A comparison of distance to the site's neighbours and change in volume per atom across point defects in crystals that contain zirconium

This table summarises the distance to the site's neighbours and change in volume per atom of 9 point defects in crystals that contain zirconium. The values are not measured but were calculated with PBE in VASP.

| crystal | crystal structure | defect | mean distance to neighbours (Å) | change in volume (%) |
|---|---|---|---|---|
| Zr4HfN5 | I4/m | Cl-doped, cell of 40 atoms | 2.5540 | 2.63 |
| Ba2ZrTiO6 | P4mm | 16.7% N | 2.1192 | 2.01 |
| Zr2HfCrN4 | R3m | Mo-doped, cell of 32 atoms | 2.2253 | 1.13 |
| Zr2HfTiN4 | R3m | C-doped, cell of 32 atoms | 2.2077 | 0.42 |
| Zr3HfO8 | Amm2 | Sn-doped, cell of 24 atoms | 2.0282 | 0.26 |
| ZrSe | NiAs type | Hf-doped, cell of 36 atoms | 2.7443 | -0.20 |
| ZrTe | NiAs type | Br-doped, cell of 36 atoms | 2.9173 | -0.64 |
| Zr2HfN3 | P-3m1 | Ti-doped, cell of 24 atoms | 2.2375 | -1.24 |
| ZrTi2Pb3O9 | P4mm | Fe-doped, cell of 30 atoms | 1.6979 | -3.79 |

Of the crystals listed, Br-doped ZrTe has the largest distance to the site's neighbours, at 2.9173 Å, and Fe-doped ZrTi2Pb3O9 the smallest distance to the site's neighbours, at 1.6979 Å. The table offers no clear connection between the change in volume per atom of a crystal and its distance to the site's neighbours. A mean distance to the site's neighbours of 1.9484 Å is found for the 3 crystals that contain oxygen, as against 2.4810 Å for the rest of the table.